For 7 point defects in crystals that contain germanium, the defect formation energy, maximum shift of a host atom, outward shift of the neighbours and density of states near the Fermi level were calculated with LDA in Quantum ESPRESSO and are given in the table.

| crystal | crystal structure | defect | defect formation energy (eV) | max. shift of a host atom (Å) | mean outward shift of neighbours (Å) | DOS within 0.4 eV of the Fermi level (states/eV per atom) |
|---|---|---|---|---|---|---|
| MoSiGe | I4mm | Mo vacancy, cell of 26 atoms | 3.2 | 0.094 | 0.0 | 0.18 |
| MgGePb2N4 | I-4 | Pb vacancy (site 1 of 2), cell of 31 atoms | 2.1 | 0.430 | 0.1 | 0.21 |
| Nb5Ge3 | I4/mcm | Nb vacancy (4-fold site), cell of 31 atoms | 2.1 | 0.220 | -0.2 | 0.46 |
| Mo3Ge | Pm-3n | Mo vacancy, cell of 31 atoms | 2.0 | 0.112 | 0.0 | 0.52 |
| Si2GeC | R3m | Ge-on-Si antisite (4-fold site), cell of 28 atoms | 0.5 | 0.076 | 0.1 | 0.26 |
| WMoSi3Ge | P4mm | Si-on-Ge antisite, cell of 24 atoms | -0.6 | 0.025 | 0.0 | 0.15 |
| Si4Ge2SnC3 | R3m | C-on-Ge antisite (3-fold site), cell of 30 atoms | -0.9 | 0.342 | -0.3 | 0.12 |

The Pb vacancy in MgGePb2N4 has the largest maximum shift of a host atom in the set, 0.430 Å, while the Si-on-Ge antisite in WMoSi3Ge has the smallest maximum shift of a host atom, 0.025 Å. Sorting by the maximum shift of a host atom gives no clear order in the outward shift of the neighbours.